### Minimum direct gap and surface energy of films that contain tellurium

The table holds calculated minimum direct gap and surface energy of 6 films that contain tellurium. Method: PBEsol+D3. Program: SIESTA 5.4.2.

| crystal | crystal structure | film | minimum direct gap (eV) | surface energy (J/m²) |
|---|---|---|---|---|
| HgTe(10-10) | wurtzite | 8.0 Å | 1.141 | 0.346 |
| ZnHg2Te3(010) | Imm2 | 20.6 Å | 0.615 | 0.355 |
| Hg5TeSe4(100) | I-4m2 | 4.4 Å | 1.331 | 0.361 |
| HgCdTe2(100) | Pmn2_1 | 6.9 Å | 1.792 | 0.388 |
| CdTe(11-20) | wurtzite | 4.6 Å | 2.563 | 0.389 |
| Zn3Te2Se(11-20) | P3m1 | 6.4 Å | 1.982 | 0.548 |

CdTe(11-20) has the largest minimum direct gap in the table, 2.563 eV. The smallest minimum direct gap belongs to ZnHg2Te3(010), with 0.615 eV. A higher surface energy mostly goes with a larger minimum direct gap. ZnHg2Te3(010) and HgTe(10-10) break the trend. The surface energy is higher for ZnHg2Te3(010) (0.355 J/m²) than for HgTe(10-10) (0.346 J/m²). The minimum direct gap is smaller for ZnHg2Te3(010) (0.615 eV) than for HgTe(10-10) (1.141 eV).